Electron affinity, mean nearest-neighbour distance and minimum direct gap for a set of films that contain oxygen

This table summarises the electron affinity, mean nearest-neighbour distance and minimum direct gap of 11 films that contain oxygen. The values are not measured but were calculated with PBE+D3(BJ) in CP2K 2026.2.

| crystal | crystal structure | film | electron affinity (eV) | mean nearest-neighbour distance (Å) | minimum direct gap (eV) |
|---|---|---|---|---|---|
| SiO2(110) | rutile | 5.9 Å | 4.228 | 1.70 | 4.0 |
| MgO(001) | rock salt | 8.5 Å | 1.612 | 2.12 | 3.6 |
| TeO2(001) | P4_32_12 | 7.4 Å | 3.591 | 1.96 | 2.8 |
| AlInO3(100) | C2/m | 12.8 Å | 4.407 | 1.85 | 2.4 |
| GeO2(100) | rutile | 4.4 Å | 6.405 | 1.84 | 2.4 |
| Ga2SiGeO7(010) | Cm | 8.1 Å | 5.573 | 1.75 | 2.1 |
| Zn3SO2(100) | Imm2 | 6.9 Å | 4.187 | 1.99 | 1.9 |
| CeO2(111) | fluorite | 6.3 Å | 4.493 | 2.34 | 1.8 |
| NaLaO2(11-20) | R-3m | 5.4 Å | 1.587 | 2.34 | 1.7 |
| SnO2(100) | rutile | 9.7 Å | 6.866 | 2.07 | 1.2 |
| Bi2TeO2(101) | I4/mmm | 11.3 Å | 3.493 | 2.45 | 0.7 |

SiO2(110) stands at the upper end of the range, with a minimum direct gap of 4.0 eV, and Bi2TeO2(101) at the lower end, with 0.7 eV. A larger minimum direct gap is, for the most part, accompanied by a smaller mean nearest-neighbour distance. One departure concerns MgO(001) and Ga2SiGeO7(010). With a minimum direct gap of 3.6 eV, MgO(001) exceeds Ga2SiGeO7(010) (2.1 eV), while its mean nearest-neighbour distance, at 2.12 Å, is larger than that of Ga2SiGeO7(010), at 1.75 Å.